# Computed minimum direct gaps for crystals of space group I-4m2

Calculations with AM05 in ABINIT provided the minimum direct gaps of 7 crystals of space group I-4m2, which are listed in the table below. Before these calculations, all structures were relaxed with r2SCAN. The mean atomic mass follows from the chemical formula, so it does not depend on the calculations.

\begin{tabular}{lrr}
\hline
crystal & mean atomic mass (u) & minimum direct gap (eV) \\
\hline
In3AsP2 & 80 & 0.2 \\
Ga3AsP2 & 58 & 1.3 \\
Al3AsP2 & 36 & 1.8 \\
MgZn2SeS2 & 50 & 2.0 \\
Zn2CdSeS2 & 64 & 1.3 \\
Al2Ga3As5 & 64 & 1.0 \\
Zn2BeSeS2 & 47 & 2.3 \\
\hline
\end{tabular}

The minimum direct gap ranges from 0.2 eV for In3AsP2 to 2.3 eV for Zn2BeSeS2. In general, a larger minimum direct gap goes with a lower mean atomic mass, although the trend is not strict.

The comparison of MgZn2SeS2 with Al3AsP2 departs from the trend: the minimum direct gap is 2.0 eV for MgZn2SeS2 and 1.8 eV for Al3AsP2, but the mean atomic mass is 50 u and 36 u, so MgZn2SeS2 has the higher value. A mean minimum direct gap of 1.9 eV is found for the 3 crystals that contain sulfur, compared with 1.1 eV for the rest. When one element is exchanged for the next member further down its group, as in Al3AsP2 1.8 eV, Ga3AsP2 1.3 eV, In3AsP2 0.2 eV, the minimum direct gap drops each time.